## Computed density and lattice parameter a for a set of crystals of the Cu3Au type

The table lists the density and lattice parameter a of 12 crystals of the Cu3Au type, which I calculated with PBE in VASP 6.6.1. I expect the PBE densities to be slightly low, since PBE usually overestimates volumes a little.

```
crystal  density (g/cm³)  a (Å)
BeH3                 1.2  2.569
NaZr3                5.3  4.532
CaTa3               11.7  4.352
NiH3                 5.4  2.670
Li3Os                6.7  3.732
Mo3As                9.7  3.957
Sc3Fe                4.1  4.266
Al3Os                7.8  3.869
SbS3                 4.8  4.237
Cs3Hf                3.8  6.344
HfIr3               20.1  3.964
ScPd3                9.4  4.008
```

I find no clear link between the density and the lattice parameter a in this set. The density ranges from 1.2 g/cm³ for BeH3 to 20.1 g/cm³ for HfIr3.